**The minimum direct gap, density and mean nearest-neighbour distance of crystals that contain oxygen**

With PBEsol in the unnamed code, the minimum direct gap, density and mean nearest-neighbour distance were calculated for 9 crystals that contain oxygen. The results are listed in the table. The column of mean atomic mass comes from the formula, not from the calculations.

```json
[
  {"crystal": "Bi2O3 (P-3m1)", "minimum direct gap (eV)": 1.52, "mean atomic mass (u)": 93.2, "density (g/cm³)": 10.2, "mean nearest-neighbour distance (Å)": 2.370},
  {"crystal": "BaSn2PbO6 (Amm2)", "minimum direct gap (eV)": 1.75, "mean atomic mass (u)": 67.8, "density (g/cm³)": 8.1, "mean nearest-neighbour distance (Å)": 2.160},
  {"crystal": "BaCe2SnO6 (R3)", "minimum direct gap (eV)": 1.47, "mean atomic mass (u)": 63.2, "density (g/cm³)": 6.3, "mean nearest-neighbour distance (Å)": 2.262},
  {"crystal": "SrTaNO2 (C2/m)", "minimum direct gap (eV)": 1.16, "mean atomic mass (u)": 62.9, "density (g/cm³)": 8.0, "mean nearest-neighbour distance (Å)": 2.118},
  {"crystal": "ZrHf2TiO8 (Amm2)", "minimum direct gap (eV)": 2.89, "mean atomic mass (u)": 52.0, "density (g/cm³)": 8.1, "mean nearest-neighbour distance (Å)": 1.999},
  {"crystal": "Ba2InPO6 (P4/mmm)", "minimum direct gap (eV)": 1.38, "mean atomic mass (u)": 51.6, "density (g/cm³)": 6.6, "mean nearest-neighbour distance (Å)": 2.042},
  {"crystal": "Li2PtO2 (Immm)", "minimum direct gap (eV)": 1.91, "mean atomic mass (u)": 48.2, "density (g/cm³)": 7.7, "mean nearest-neighbour distance (Å)": 1.952},
  {"crystal": "La2NbVO8 (I-4)", "minimum direct gap (eV)": 3.22, "mean atomic mass (u)": 45.8, "density (g/cm³)": 5.6, "mean nearest-neighbour distance (Å)": 1.902},
  {"crystal": "LuAl2GaO6 (Cm)", "minimum direct gap (eV)": 3.18, "mean atomic mass (u)": 39.5, "density (g/cm³)": 6.0, "mean nearest-neighbour distance (Å)": 1.849}
]
```

On the whole, the mean atomic mass is higher in crystals whose mean nearest-neighbour distance is larger. The trend is not without exceptions. One exception is BaCe2SnO6 compared with BaSn2PbO6: BaCe2SnO6 has the larger mean nearest-neighbour distance of the two (2.262 Å against 2.160 Å), yet its mean atomic mass is lower (63.2 u against 67.8 u). At the top of the range in mean nearest-neighbour distance stands Bi2O3, with 2.370 Å. At the bottom stands LuAl2GaO6, with 1.849 Å.